### Calculated minimum direct gaps for crystals that contain hydrogen

Listed here are 10 crystals that contain hydrogen with their minimum direct gaps, as calculated with PBE in CP2K 2026.2. Before these calculations I relaxed the crystal structures with a different method, PBEsol. Mean atomic masses are taken from the formula of each crystal. They are not calculated results.

```
crystal               minimum direct gap (eV)  mean atomic mass (u)
MgTeH2O5 (C2/c)                         2.654                  26.0
RbLiH2O2 (Pm)                           3.062                  21.1
SrCaGa2H2F8 (I4/mmm)                    4.613                  30.1
MgH2SO5 (C2/c)                          5.719                  15.4
Na3AuH4O4 (Cm)                          0.154                  27.8
KHS (P2_1/m)                            3.351                  24.1
ZnSiH2O4 (Pm)                           3.631                  19.9
Ba2OsH6 (Fm-3m)                         2.249                  52.3
SrLi2PbH6 (P4/mmm)                      2.530                  31.5
ScHO2 (Pnma)                            4.749                  19.5
```

A larger minimum direct gap mostly goes with a lower mean atomic mass in this table. SrCaGa2H2F8 has a larger minimum direct gap than RbLiH2O2 (4.613 eV against 3.062 eV), yet its mean atomic mass is higher: 30.1 u against 21.1 u. No crystal here exceeds the minimum direct gap of MgH2SO5, which is 5.719 eV, and none falls below that of Na3AuH4O4, which is 0.154 eV.